Below are the maximum gap near the Fermi level and defect formation energy for 14 point defects in crystals that contain strontium. All values were calculated with PBE using Quantum ESPRESSO.

```
crystal	crystal structure	defect	max. gap near the Fermi level (eV)	defect formation energy (eV)
Ba2SrO3	P-3m1	Cu interstitial, cell of 25 atoms	2.0	3.676
SrTiO3	P4mm	O vacancy (4-fold site), cell of 39 atoms	2.1	5.068
Cs2SrV4O12	P4/mmm	Cs vacancy, cell of 37 atoms	2.6	5.043
BaSrI2F2	Imma	Ba-on-Sr antisite, cell of 24 atoms	4.2	-0.098
SrC2	I4/mmm	H interstitial, cell of 25 atoms	1.6	0.629
SrI2	Pnma	I vacancy (3-fold site), cell of 23 atoms	2.8	0.783
SrCaTeS	R3m	S-on-Te antisite, cell of 28 atoms	1.7	-0.781
SrCaGe	Pnma	Ge vacancy, cell of 23 atoms	0.4	2.984
BaSrTi2O6	Amm2	O interstitial, cell of 31 atoms	2.0	1.666
SrMg2FeH8	P-3m1	Li interstitial, cell of 37 atoms	1.5	0.767
BaSrF4	R-3m	Sr-on-Ba antisite, cell of 24 atoms	6.4	-0.140
Sr2SeS	P4/nmm	Se vacancy (site 2 of 2), cell of 31 atoms	1.5	4.575
SrTi2PbO6	Pmm2	O vacancy (site 1 of 4), cell of 29 atoms	2.3	5.558
Ba3Na2SrLi2H12	P-4m2	Li-on-Na antisite, cell of 40 atoms	1.9	-0.910
```

No clear connection between defect formation energy and maximum gap near the Fermi level appears among the crystals listed.

Each defect is neutral, and its energy is counted for atoms exchanged with the pure elements.